For 7 films that contain lead I computed the band gap and ionisation energy with rev-vdW-DF2 in VASP, and the results are collected in the table below. Before these calculations, all structures had been relaxed with PBEsol.

| crystal | crystal structure | film | band gap (eV) | ionisation energy (eV) |
|---|---|---|---|---|
| WPbO4(001) | I4_1/a | 6.0 Å | 3.5 | 7.43 |
| MgPbO3(11-20) | R3c | 10.8 Å | 0.9 | 7.17 |
| Pb2SeS(11-20) | R-3m | 4.3 Å | 1.5 | 4.94 |
| PbTe(001) | rock salt | 12.9 Å | 1.0 | 4.73 |
| Ge2SnPb(100) | Pmn2_1 | 4.4 Å | 0.2 | 4.55 |
| SnPbSeS(11-20) | R3m | 6.3 Å | 0.3 | 4.44 |
| Pb2TeS(110) | P4/mmm | 9.4 Å | 0.2 | 4.42 |

There is a general tendency for the ionisation energy to be higher where the band gap is larger, with some exceptions. One pair that goes against the trend is Pb2SeS(11-20) and MgPbO3(11-20). The band gap is 1.5 eV for Pb2SeS(11-20) and 0.9 eV for MgPbO3(11-20), while the ionisation energy is 4.94 eV and 7.17 eV, so the ionisation energy of Pb2SeS(11-20) is lower despite its larger band gap. Splitting the table, the 3 crystals that contain sulfur come to a mean ionisation energy of 4.60 eV, and the others to 5.97 eV. Looking at the ionisation energy, the extremes are WPbO4(001) at 7.43 eV and Pb2TeS(110) at 4.42 eV.